**Crystals that contain gold and their computed transverse speed of sound, bulk modulus and formation energy**

For 13 crystals that contain gold, the following table gives the transverse speed of sound, bulk modulus and formation energy. These values come from calculations with PET-OMAD-S, carried out in UPET.

```
crystal        structure  transverse speed of sound (km/s)  bulk modulus (GPa)  formation energy (eV/atom)
InAu2             I4/mmm                               0.8               104.5                       -0.14
In7Au4Sb           P-43m                               1.1                70.2                       -0.22
AuRhPb4             I422                               1.2                74.0                       -0.05
In2Au       antifluorite                               1.2                67.6                       -0.24
Zn3Cu2Au7          P-62m                               1.3               141.4                       -0.07
CuAg4AuSn6           R-3                               1.4                73.3                       -0.03
CuAuSb2            P-3m1                               1.5                91.2                       -0.04
Cu4Au3              Imm2                               1.6               154.9                       -0.02
CuAgAu              I4mm                               1.7               139.4                        0.00
Cu2AgAu           P4/mmm                               1.8               143.0                        0.00
Mg4AgAu3           Im-3m                               1.8                81.0                       -0.51
AuPd2Te6           P-31m                               1.8                73.2                       -0.26
Ca2AuN              Cmcm                               2.3                62.0                       -0.84
```

A mean formation energy of -0.03 eV/atom is found for the 6 crystals that contain copper, against -0.32 eV/atom for all the rest. If we order the crystals by formation energy, we see that those with a higher formation energy mostly also have a higher bulk modulus, though not in every case. Compare CuAg4AuSn6 with InAu2: CuAg4AuSn6 has the higher formation energy, -0.03 eV/atom against -0.14 eV/atom, while its bulk modulus of 73.3 GPa is lower than the 104.5 GPa of InAu2. A further exception is In7Au4Sb: its formation energy of -0.22 eV/atom is higher than the -0.51 eV/atom of Mg4AgAu3, yet its bulk modulus, 70.2 GPa, is lower than that of Mg4AgAu3, 81.0 GPa.